**Table of Debye temperature, mean nearest-neighbour distance and bulk modulus for crystals that contain sodium**

The table lists the Debye temperature, mean nearest-neighbour distance and bulk modulus of 14 crystals that contain sodium, calculated with SevenNet-0 in SevenNet 0.13.0.

| crystal | elastic Debye temperature (K) | mean nearest-neighbour distance (Å) | bulk modulus (GPa) |
|---|---|---|---|
| Na2NbVO6 (Fm-3m) | 656 | 2.08 | 171 |
| KNaNbSbO6 (F-43m) | 644 | 2.17 | 161 |
| Na2TaSbO6 (P2_1/c) | 549 | 2.07 | 125 |
| Na2ZnSnO4 (C2/m) | 455 | 2.19 | 103 |
| Na2GaCoO4 (P-3m1) | 445 | 2.12 | 87 |
| NaLiSc2F8 (P2/m) | 329 | 2.13 | 59 |
| NaCl (rock salt) | 299 | 2.84 | 26 |
| NaBiO3 (C2/m) | 269 | 2.21 | 52 |
| Na3AuO (Pm-3m) | 250 | 2.51 | 33 |
| NaLi4Ag3S4 (P-43m) | 239 | 2.63 | 45 |
| Na2YTe2F (Cmmm) | 218 | 2.76 | 30 |
| NaLi3I4 (Pm-3m) | 157 | 3.08 | 17 |
| NaBiTeSe (R3m) | 155 | 3.07 | 29 |
| NaY3TeSeS3 (P-6) | 132 | 2.65 | 30 |

On the whole, the Debye temperature rose with the bulk modulus, though not in every case. One exception was NaLi4Ag3S4: its bulk modulus was higher than that of NaCl (45 GPa against 26 GPa), yet its Debye temperature was lower (239 K against 299 K). A further exception appeared when NaY3TeSeS3 was compared with NaLi3I4. Despite the higher bulk modulus of NaY3TeSeS3 (30 GPa, against 17 GPa for NaLi3I4), the Debye temperature of NaY3TeSeS3 came out lower: 132 K for NaY3TeSeS3 and 157 K for NaLi3I4. The lowest Debye temperature in the table belonged to NaY3TeSeS3 (132 K), the highest to Na2NbVO6 (656 K). Averaged over the 7 crystals that contain oxygen, the Debye temperature was 467 K, compared with 218 K for the others.